Using GPAW and WC, I worked out the density, band gap, formation energy and volume per atom of 18 crystals that contain cadmium. The results are gathered in the table.

| crystal | density (g/cm³) | band gap (eV) | formation energy (eV/atom) | volume per atom (Å³) |
|---|---|---|---|---|
| Sc4ZnCdO8 (F-43m) | 4.7 | 3.03 | -2.941 | 12.299 |
| MgCdS2 (P3m1) | 3.5 | 1.87 | -1.038 | 23.618 |
| Zn3CdS4 (P3m1) | 4.4 | 1.48 | -0.759 | 20.492 |
| CdZnS2 (P3m1) | 4.6 | 1.29 | -0.701 | 21.821 |
| ZnCdSe2 (P3m1) | 5.6 | 0.62 | -0.592 | 25.109 |
| Ga2CdSe4 (P-42m) | 5.3 | 0.97 | -0.572 | 25.366 |
| MgZnCdTe3 (P3m1) | 5.1 | 0.95 | -0.520 | 31.639 |
| Cd2SeS (R-3m) | 6.7 | 0.00 | -0.506 | 20.951 |
| CdPbSe2 (Pmn2_1) | 7.6 | 0.56 | -0.460 | 26.235 |
| CsCdSb (P4/nmm) | 5.7 | 0.00 | -0.412 | 35.362 |
| Cd2HgTe2Se (I-4m2) | 6.5 | 0.00 | -0.349 | 32.112 |
| Cd2AsCl (R3m) | 4.9 | 0.00 | -0.321 | 28.632 |
| CdCu2GeSe4 (I-42m) | 5.7 | 0.00 | -0.320 | 22.752 |
| GaInCdSiAs4 (I-4) | 5.3 | 0.21 | -0.172 | 24.575 |
| ZnCdSn2Sb4 (I-4) | 5.8 | 0.00 | -0.005 | 32.355 |
| CdSnSb2 (I-42d) | 5.8 | 0.00 | 0.005 | 33.953 |
| Be2CdGe2 (P4/nmm) | 5.9 | 0.00 | 0.237 | 15.446 |
| CsCd4AsN2 (P4/mmm) | 6.5 | 0.00 | 0.318 | 21.787 |

Crystals with a higher density mostly turn out to have a smaller band gap. CdPbSe2 and CsCdSb break the pattern. With 7.6 g/cm³, CdPbSe2 has the higher density (against 5.7 g/cm³ for CsCdSb), while its band gap of 0.56 eV is larger than the 0.00 eV of CsCdSb. A further case is ZnCdSe2 compared with Cd2AsCl. Here ZnCdSe2 has the higher density (5.6 g/cm³, against 4.9 g/cm³ for Cd2AsCl), and still its band gap of 0.62 eV is larger than the 0.00 eV I obtained for Cd2AsCl. CdPbSe2 has the highest density here (7.6 g/cm³), while MgCdS2 sits at the other end with 3.5 g/cm³.